Values of maximum zone-centre phonon frequency without LO shift, formation energy and band gap are given for 6 crystals that contain lead. All were obtained from rVV10 calculations performed with Quantum ESPRESSO.

```
crystal,structure,"max. phonon at Γ, no LO shift (cm⁻¹)",formation energy (eV/atom),band gap (eV)
AlSiPbH,P3m1,1341,0.225,0.000
PbTe,rock salt,36,-0.409,0.754
Pb2SeS,P4/nmm,179,-0.633,0.367
CdPbPF,P4/nmm,279,-0.883,0.630
SnPb2I6,P-3m1,137,-0.959,1.780
PbBr2,R-3m,124,-1.173,2.251
```

In general, the formation energy is lower where the band gap is larger. PbTe departs from this tendency: its band gap is larger than that of Pb2SeS (0.754 eV against 0.367 eV), yet its formation energy is higher (-0.409 eV/atom against -0.633 eV/atom). Of the crystals listed, AlSiPbH has the highest formation energy (0.225 eV/atom) and PbBr2 the lowest (-1.173 eV/atom).